We have now calculated the Fermi velocity, c-axis product of resistivity and mean free path and basal-plane Drude plasma energy for 6 crystals that contain copper, using r2SCAN in VASP 6.6.1, and the results are collected in the table. The mean atomic mass is not a calculated result. It follows directly from the formula.

| crystal | structure | mean Fermi velocity (×10⁵ m/s) | c-axis product of resistivity and mean free path (×10⁻¹⁶ Ω m²) | mean atomic mass (u) | basal-plane Drude plasma energy (eV) |
|---|---|---|---|---|---|
| NbCu | NiAs type | 3.01 | 27.949 | 78.23 | 2.9 |
| CuAu | P4/mmm | 11.73 | 9.016 | 130.26 | 8.7 |
| La2CuAu | P4/mmm | 4.63 | 14.183 | 134.58 | 5.3 |
| Al2CuIr | P4/mmm | 7.36 | 8.739 | 77.43 | 5.1 |
| Cu2Pt | I4/mmm | 8.48 | 10.377 | 107.39 | 7.5 |
| In2CuIr | P4/mmm | 4.57 | 15.522 | 121.35 | 4.9 |

Where the Fermi velocity is higher, the basal-plane Drude plasma energy is usually higher too. Compare Al2CuIr with La2CuAu. The Fermi velocity is higher for Al2CuIr (7.36 ×10⁵ m/s against 4.63 ×10⁵ m/s), but the basal-plane Drude plasma energy of Al2CuIr is lower (5.1 eV against 5.3 eV). At the top end of the Fermi velocity column is CuAu (11.73 ×10⁵ m/s), and at the bottom end is NbCu (3.01 ×10⁵ m/s).